Here we have 11 crystals of the CsCl type. For each one, the lattice parameter a and elastic constant C44 were calculated with LDA in CP2K.

```
crystal,a (Å),C44 (GPa)
AlCo,2.79,161.4
CdAg,3.28,62.9
AlNi,2.82,135.0
CaCd,3.72,34.5
ScCd,3.44,67.4
InNi,3.07,72.8
GaCo,2.82,127.3
YZn,3.47,46.6
ZnAg,3.09,69.6
CoGe,2.85,33.9
LaZn,3.67,37.1
```

CaCd has the largest lattice parameter a here, 3.72 Å. AlCo has the smallest, 2.79 Å. Put the lattice parameter a next to the elastic constant C44. Where the lattice parameter a is larger, the elastic constant C44 is mostly lower. Not every pair follows this. For ScCd, the lattice parameter a is 3.44 Å, above the 2.85 Å of CoGe. But the elastic constant C44 of ScCd is 67.4 GPa, which is higher than the 33.9 GPa of CoGe.